## Computed maximum shift of a host atom and defect formation energy: point defects in crystals that contain tungsten

For this exercise we took 6 point defects in crystals that contain tungsten and calculated their maximum shift of a host atom and defect formation energy with MACE-MPA-0, using MACE 0.3.16. The results are in the table.

```
crystal   crystal structure                                                                                             defect  max. shift of a host atom (Å)  defect formation energy (eV)
TaW                    Cmmm                                                                 Ta-on-W antisite, cell of 32 atoms                          0.028                         0.216
CrW3C2N2               Fmm2  Cr-on-W antisite (next to 4 C and 2 N), −2.4% biaxial strain in the (001) plane, cell of 24 atoms                          0.064                        −0.532
ZrAl6W                 C2/m                            H interstitial, +1% biaxial strain in the (001) plane, cell of 25 atoms                          0.078                         0.281
TaW7N8                   Pm                                                          N vacancy (site 8 of 8), cell of 31 atoms                          0.096                         1.491
W3MoSi8                P2/m                                                         Si vacancy (site 1 of 4), cell of 23 atoms                          0.100                         1.952
AgW3                   P2/m                                                          W vacancy (site 2 of 2), cell of 23 atoms                          0.371                         2.306
```

When we sorted the crystals by defect formation energy, the maximum shift of a host atom mostly rose along with it: where the defect formation energy was higher, the maximum shift of a host atom was usually larger too. The trend did not hold for every pair. The Ta-on-W antisite in TaW had the higher defect formation energy (0.216 eV against −0.532 eV), yet its maximum shift of a host atom (0.028 Å) was smaller than that of the Cr-on-W antisite in CrW3C2N2 (0.064 Å). All defects were treated as neutral, and their energies were given for atoms exchanged with the pure elements.